Let's start with the table. It has 8 crystals that contain oxygen, and the band gap and mean nearest-neighbour distance for each come from calculations with PBEsol in the unnamed code.

```
crystal     structure  band gap (eV)  mean nearest-neighbour distance (Å)
Ta2Bi3N3O4      I-4m2            0.0                                 2.15
BaSrCuO3         Pmmn            0.0                                 2.14
W2S5O            C2/m            0.0                                 2.10
CaZn3O4            Cm            1.3                                 1.99
ZrHfPb2O6        Amm2            2.6                                 2.09
TaAlO4           P2/c            3.7                                 1.90
LuYAl2O6        I-42m            3.8                                 1.95
Mg2TiO4         P-3m1            4.4                                 1.89
```

A crystal with a larger band gap here usually has a smaller mean nearest-neighbour distance, though it isn't a strict rule. If you compare ZrHfPb2O6 with CaZn3O4, it goes against the trend. ZrHfPb2O6 has the larger band gap (2.6 eV against 1.3 eV), and still its mean nearest-neighbour distance (2.09 Å) is larger than that of CaZn3O4 (1.99 Å). The mean nearest-neighbour distance spans from 1.89 Å for Mg2TiO4 up to 2.15 Å for Ta2Bi3N3O4.